Aluminium-doped crystals: substitution energy and distance to the site's neighbours

For 11 aluminium-doped crystals, the substitution energy and distance to the site's neighbours below were calculated with PBEsol using GPAW.

| crystal | crystal structure | defect | substitution energy (eV) | mean distance to neighbours (Å) |
|---|---|---|---|---|
| Ga2Pt | antifluorite | Al-doped, cell of 24 atoms | -0.411 | 2.5512 |
| Cd2SeS | R3m | Al-doped, −3% biaxial strain in the (0001) plane, cell of 28 atoms | -0.129 | 2.3693 |
| WSiC2 | R3m | Al-doped, cell of 28 atoms | 0.145 | 2.0230 |
| SrZn2P2 | P-3m1 | Al-doped, cell of 30 atoms | 0.167 | 2.4106 |
| Si3Sn | P-4m2 | Al-doped, cell of 32 atoms | 0.201 | 2.4389 |
| SiGe7 | Cmm2 | Al-doped, −1% biaxial strain in the (110) plane, cell of 32 atoms | 0.307 | 2.4405 |
| Si3Ge12Sn | Pm | Al-doped, cell of 32 atoms | 0.441 | 2.5030 |
| SiGe5 | C2/m | Al-doped, cell of 24 atoms | 0.462 | 2.4532 |
| Si5Ge3 | P3m1 | Al-doped, cell of 32 atoms | 0.582 | 2.4284 |
| BeGeP2 | I-42d | Al-doped, cell of 32 atoms | 0.588 | 2.3344 |
| Si7Ge | I-42m | Al-doped, cell of 32 atoms | 0.915 | 2.4356 |

The distance to the site's neighbours shows no clear dependence on the substitution energy in these data. The distance to the site's neighbours ranges from 2.0230 Å for Al-doped WSiC2 to 2.5512 Å for Al-doped Ga2Pt.

Only neutral defects are considered, and atoms are exchanged with the pure elements in computing their energies.